## Data set: transverse speed of sound, volume per atom and Young's modulus of crystals that contain cadmium

Each row holds one of 15 crystals that contain cadmium, with its transverse speed of sound, volume per atom and Young's modulus as calculated by PBE in VASP.

| crystal | structure | transverse speed of sound (km/s) | volume per atom (Å³) | Young's modulus (GPa) |
|---|---|---|---|---|
| Mg3CdO4 | Pm-3m | 4.22 | 10.95 | 210.8 |
| MgZn2CdO4 | Amm2 | 2.44 | 14.03 | 80.0 |
| MgZn6CdS8 | P-42m | 2.71 | 21.22 | 74.1 |
| CdSnF4 | R-3m | 1.92 | 15.33 | 56.4 |
| CdO | wurtzite | 1.74 | 17.08 | 52.9 |
| CdO | zinc blende | 1.72 | 17.12 | 51.6 |
| CdPbTeSe | R3m | 1.58 | 29.25 | 49.6 |
| ZnCdTe2 | P3m1 | 1.72 | 32.83 | 42.6 |
| ZnCd3Te3Se | R3m | 1.68 | 32.87 | 40.8 |
| Cd3TeSeS | Cm | 1.69 | 30.47 | 40.4 |
| CdHg3Se4 | P-43m | 1.41 | 30.58 | 37.8 |
| Cd3Te2S | I-4m2 | 1.63 | 32.59 | 37.7 |
| Na2CdGe | F-43m | 1.77 | 22.22 | 35.0 |
| HgCdTe2 | R3m | 1.42 | 36.56 | 34.7 |
| CaCdAsBr | Pmm2 | 1.25 | 36.53 | 14.8 |

At 4.22 km/s, the transverse speed of sound of Mg3CdO4 is the highest in the table. CaCdAsBr sits at the other end with 1.25 km/s. Crystals with a higher transverse speed of sound mostly have a smaller volume per atom. The tendency does not hold for ZnCdTe2 and CdPbTeSe. Although ZnCdTe2 has a higher transverse speed of sound (1.72 km/s, against 1.58 km/s for CdPbTeSe), its volume per atom of 32.83 Å³ is larger than the 29.25 Å³ of CdPbTeSe. A further exception involves ZnCd3Te3Se and CdHg3Se4. ZnCd3Te3Se has the higher transverse speed of sound (1.68 km/s against 1.41 km/s), but its volume per atom is larger (32.87 Å³ against 30.58 Å³). CdO (zinc blende) and Cd3TeSeS match closely in transverse speed of sound (1.72 km/s against 1.69 km/s) and still differ clearly in volume per atom (17.12 Å³ against 30.47 Å³).